Calculated volume per atom, net spin moment per atom and density of crystals that contain phosphorus

Listed below are 8 crystals that contain phosphorus together with their volume per atom, net spin moment per atom and density, as calculated in Quantum ESPRESSO 7.5 at the PBE level. The column of mean atomic masses needs no calculation, since it comes straight from the formula.

```
crystal    structure  volume per atom (Å³)  mean atomic mass (u)  net moment per atom (μB)  density (g/cm³)
Fe3P2O10        C2/m                11.640                  26.0                       0.8            3.704
MnFeP2O6          Cm                15.570                  26.9                       0.9            2.866
RbNiP3O9          R3                15.815                  27.2                       0.1            2.858
MnNiP          P-62m                11.435                  48.2                       0.8            7.000
CaMn2AsP        P3m1                19.788                  51.2                       0.0            4.294
CaNiPI           R3m                27.381                  64.2                       0.1            3.891
CsCrP2Te7         C2                40.160                 103.6                       0.3            4.285
Mn2Pb2AsP       P4mm                21.166                 105.0                       0.0            8.240
```

Of the crystals listed, Mn2Pb2AsP has the highest density (8.240 g/cm³) and RbNiP3O9 the lowest (2.858 g/cm³). The mean atomic mass and the density tend to rise together: a higher mean atomic mass mostly goes with a higher density. The trend does not hold for RbNiP3O9 and Fe3P2O10. Although the mean atomic mass of RbNiP3O9 is higher (27.2 u against 26.0 u), its density of 2.858 g/cm³ is lower than the 3.704 g/cm³ of Fe3P2O10. Why is RbNiP3O9 less dense than Fe3P2O10 when its atoms are heavier? Because each atom occupies more space, 15.815 Å³ against 11.640 Å³. As density is mean atomic mass over volume per atom, that settles it. The mean atomic mass hardly separates CsCrP2Te7 (103.6 u) from Mn2Pb2AsP (105.0 u). The density, by contrast, does: 4.285 g/cm³ against 8.240 g/cm³.